For 11 crystals of three elements, the table reports elastic constant C33, elastic constant C11 and density as obtained from calculations with MACE-MPA-0. These calculations were carried out in MACE.

| crystal | structure | C33 (GPa) | C11 (GPa) | density (g/cm³) |
|---|---|---|---|---|
| CaMg4Sc | P-6m2 | 63 | 68.1 | 2.0 |
| Li2ZnSi3 | P3m1 | 114 | 104.8 | 2.9 |
| Mg4As2S | P4/mmm | 131 | 90.5 | 3.0 |
| LaMg2Ge2 | P-3m1 | 68 | 87.1 | 4.3 |
| TiWTe8 | P422 | 61 | 77.5 | 7.1 |
| Ti2CuRh | P4/mmm | 152 | 151.7 | 7.4 |
| FeNi2Pd | R3m | 352 | 299.3 | 9.2 |
| InAuO | P4/mmm | 132 | 130.3 | 10.2 |
| NbCo6W | P-6m2 | 449 | 418.6 | 11.0 |
| NdAuPb | P6_3mc | 73 | 131.8 | 11.5 |
| FeCo6Pt7 | P4/mmm | 306 | 423.4 | 15.5 |

FeCo6Pt7 shows the highest density in the table, with 15.5 g/cm³. CaMg4Sc lies at the other end, with 2.0 g/cm³. Crystals with a higher elastic constant C11 tend to have a higher density. One exception concerns Li2ZnSi3 and TiWTe8. Of the two, Li2ZnSi3 has the higher elastic constant C11, at 104.8 GPa compared with 77.5 GPa. Its density of 2.9 g/cm³ is nevertheless lower than the 7.1 g/cm³ found for TiWTe8. The 3 crystals that contain magnesium have a mean density of 3.1 g/cm³. The remaining crystals average 9.3 g/cm³.